Point defects in crystals that contain nitrogen and their maximum shift of a host atom and outward shift of the neighbours

The table lists the maximum shift of a host atom and outward shift of the neighbours of 17 point defects in crystals that contain nitrogen. All values were calculated with PBE in the unnamed code.

| crystal | crystal structure | defect | max. shift of a host atom (Å) | mean outward shift of neighbours (Å) |
|---|---|---|---|---|
| AlGa2N3 | P6_3mc | Ga vacancy (site 2 of 2), cell of 47 atoms | 0.23 | 0.18 |
| Y2Sc3InN6 | Pm | Y vacancy (site 1 of 2), cell of 35 atoms | 0.36 | 0.17 |
| Sc2Al2InN5 | Cm | In-on-Al antisite (6-fold site), cell of 30 atoms | 0.38 | 0.15 |
| NbN | I4_1md | Nb vacancy, cell of 35 atoms | 0.12 | 0.11 |
| Ta3NbN4 | Cmm2 | Nb vacancy, cell of 31 atoms | 0.14 | 0.09 |
| Hf5N5O2 | C2/m | N vacancy (site 2 of 3), cell of 35 atoms | 0.12 | 0.09 |
| Zr3TiN4 | P4/mmm | Zr vacancy (site 1 of 2), +0.75% biaxial strain in the (001) plane, cell of 31 atoms | 0.11 | 0.09 |
| ZrTi5N6 | C2/m | N vacancy (next to 6 Ti), cell of 23 atoms | 0.08 | 0.07 |
| Zr6CN3 | R3 | N vacancy (site 1 of 3), cell of 29 atoms | 0.07 | 0.06 |
| ZrHfN2 | C2/m | N vacancy (next to 4 Hf and 2 Zr), cell of 31 atoms | 0.06 | 0.04 |
| Mn2HN | R-3m | H vacancy, cell of 27 atoms | 0.01 | 0.01 |
| MoN | P6_3/mmc | N vacancy, cell of 31 atoms | 0.06 | 0.00 |
| TaW2N3 | P-6m2 | N vacancy (next to 3 Ta and 3 W), cell of 23 atoms | 0.07 | −0.02 |
| TaW2Mo2N5 | P-6m2 | N vacancy (next to 6 W), cell of 39 atoms | 0.07 | −0.04 |
| ScInN2 | R-3m | Sc-on-In antisite, cell of 28 atoms | 0.06 | −0.06 |
| AlGaIn2N4 | Pm | Al-on-Ga antisite, cell of 32 atoms | 0.06 | −0.06 |
| InAlN2 | I-42d | Al-on-In antisite, cell of 32 atoms | 0.20 | −0.20 |

The largest maximum shift of a host atom belongs to the In-on-Al antisite in Sc2Al2InN5, at 0.38 Å. The smallest maximum shift of a host atom belongs to the H vacancy in Mn2HN, at 0.01 Å. In most cases a larger maximum shift of a host atom goes with a larger outward shift of the neighbours. This is a tendency, not a law. Not every pair fits. For the Al-on-In antisite in InAlN2 the maximum shift of a host atom is 0.20 Å and the outward shift of the neighbours is −0.20 Å. For the N vacancy in Zr6CN3 they are 0.07 Å and 0.06 Å. The outward shift of the neighbours of the Al-on-In antisite in InAlN2 is smaller, although its maximum shift of a host atom is larger. The N vacancy in TaW2Mo2N5 and the N vacancy in ZrHfN2 form a further exception. With 0.07 Å, the N vacancy in TaW2Mo2N5 has a larger maximum shift of a host atom than the N vacancy in ZrHfN2 with 0.06 Å. But the outward shift of the neighbours of the N vacancy in TaW2Mo2N5 is smaller: −0.04 Å for the N vacancy in TaW2Mo2N5, 0.04 Å for the N vacancy in ZrHfN2. Split the table. The 3 crystals that contain scandium average 0.27 Å in maximum shift of a host atom. The others average 0.10 Å.